**Films that contain zirconium compared by density of states near the Fermi level and work function**

For 6 films that contain zirconium, the density of states near the Fermi level and work function were calculated with LDA, using SIESTA, and the results are collected in the following table. The crystal structures had been relaxed beforehand with r2SCAN.

```
crystal          crystal structure   film  DOS within 0.2 eV of the Fermi level (states/eV per atom)  work function (eV)
Zr3HfNbN5(010)                Imm2  4.5 Å                                                       0.46                 2.4
ZrN(001)                 rock salt  6.8 Å                                                       0.31                 2.5
ZrHf3N4(010)                  C2/m  6.4 Å                                                       0.48                 3.1
ZrHf2TiN4(010)                C2/m  4.7 Å                                                       0.67                 3.3
Zr5HfAgAu2(100)               Fmm2  6.9 Å                                                       1.44                 3.4
ZrOs2(10-10)              P6_3/mmc  9.0 Å                                                       1.16                 3.7
```

Zr5HfAgAu2(100) stands at the upper end of the range, with a density of states near the Fermi level of 1.44 states/eV per atom, and ZrN(001) at the lower end, with 0.31 states/eV per atom. In general, the work function increases with the density of states near the Fermi level, although the correspondence is not strict. Zr3HfNbN5(010) departs from this tendency. Its density of states near the Fermi level is higher than that of ZrN(001) (0.46 states/eV per atom against 0.31 states/eV per atom), yet its work function is smaller (2.4 eV against 2.5 eV).